For 10 crystals of space group P-43m that contain sulfur the table gives formation energy, density and lattice parameter a. The numbers were calculated with SevenNet-l3i5, run in SevenNet 0.13.0.

```
crystal  formation energy (eV/atom)  density (g/cm³)  a (Å)
Na3AsS4                       −0.74              1.3  6.943
Na3NbS4                       −1.07              1.5  6.911
Na3TaS4                       −1.11              1.9  6.909
Rb4MoS4                       −0.99              3.0  6.803
NbCu3S4                       −0.61              4.0  5.528
FeCu3S4                       −0.28              4.1  5.356
Zr3HfS8                       −1.32              4.7  6.315
Zn4Se3S                       −0.74              4.8  5.668
Zn4Te3S                       −0.52              5.2  6.008
MnCoS                         −0.02              6.2  5.387
```

The lattice parameter a spans from FeCu3S4, at 5.356 Å, to Na3AsS4, at 6.943 Å. Density and lattice parameter a roughly move against each other: where the density is higher, the lattice parameter a is mostly smaller. The trend fails for Zn4Te3S and FeCu3S4. Zn4Te3S leads in density, 5.2 g/cm³ to 4.1 g/cm³, and yet its lattice parameter a of 6.008 Å is larger than the 5.356 Å of FeCu3S4. Compare Zr3HfS8 with NbCu3S4 as well. The density is higher for Zr3HfS8, 4.7 g/cm³ against 4.0 g/cm³, yet the lattice parameter a of Zr3HfS8 is larger: 6.315 Å against 5.528 Å for NbCu3S4. The 3 crystals that contain sodium have a mean lattice parameter a of 6.921 Å. For the others it is 5.866 Å.